Computed formation energy and volume per atom, crystals of space group P2/m that contain antimony

Scope: 19 crystals of space group P2/m that contain antimony. Quantities: formation energy and volume per atom. Method: PBEsol, run in VASP 6.6.1.

```
crystal        formation energy (eV/atom)  volume per atom (Å³)
BaCaMg4Sb4                        -0.7388                  29.8
SrCaMg4Sb4                        -0.7336                  28.8
SrYbMg4Sb4                        -0.7340                  28.6
NaLaMg4Sb4                        -0.6135                  28.5
Li2YSbTe4                         -0.8699                  27.5
CaZrCd4Sb4                        -0.2243                  26.4
CaHfCd4Sb4                        -0.1856                  26.2
CaTiCd4Sb4                        -0.1844                  25.9
VSbTe2Se2                         -0.2925                  25.6
Y4Sb2AsP                          -1.3896                  25.6
SrHfZn2Cd2Sb4                     -0.2083                  24.7
Au3SnSb                           -0.0519                  22.6
CrMoSb4                            0.1339                  22.5
SrTaZn4Sb4                        -0.0909                  22.3
Sc4Sb2AsP                         -1.2067                  21.6
Ga3SbAs2                          -0.0053                  20.2
Cr3WSb4                            0.2837                  19.7
FeCoSb4                           -0.1652                  19.5
Mn3WSb4                            0.1736                  19.0
```

The volume per atom ranges from 19.0 Å³ for Mn3WSb4 to 29.8 Å³ for BaCaMg4Sb4. Sorting by volume per atom shows a tendency: a larger volume per atom is usually paired with a lower formation energy. One exception is CaHfCd4Sb4 against Sc4Sb2AsP: CaHfCd4Sb4 has the larger volume per atom (26.2 Å³ against 21.6 Å³), yet its formation energy is higher (-0.1856 eV/atom against -1.2067 eV/atom). For the 4 crystals that contain magnesium, the mean volume per atom is 28.9 Å³, compared with 23.3 Å³ for the others. CaTiCd4Sb4 and Y4Sb2AsP have nearly the same volume per atom (25.9 Å³ and 25.6 Å³) but clearly different formation energies (-0.1844 eV/atom and -1.3896 eV/atom). The volume per atom is not monotonic down the group in the series CaTiCd4Sb4 25.9 Å³, CaZrCd4Sb4 26.4 Å³, CaHfCd4Sb4 26.2 Å³.